# Grüneisen parameter, Debye temperature and Poisson's ratio of crystals that contain germanium

Each row is one of 6 crystals that contain germanium. The columns give the Grüneisen parameter, Debye temperature and Poisson's ratio. These are calculated values (PET-OMAD-S, UPET).

| crystal | structure | Grüneisen parameter at 300 K | elastic Debye temperature (K) | Poisson's ratio |
|---|---|---|---|---|
| NiGe2 | fluorite | 2.0 | 277.2 | 0.368 |
| Ge3PbO8 | Immm | 1.6 | 495.2 | 0.322 |
| HfGeO4 | I4_1/a | 1.1 | 512.1 | 0.318 |
| MgGeN2 | R3m | 1.0 | 563.9 | 0.295 |
| Si7Ge | R3m | 0.4 | 512.4 | 0.258 |
| GeO2 | P4_12_12 | 0.2 | 320.3 | 0.075 |

The Poisson's ratio is highest for NiGe2 (0.368) and lowest for GeO2 (0.075). Sorting by Grüneisen parameter gives the same sequence as sorting by Poisson's ratio. Not a single crystal is out of place.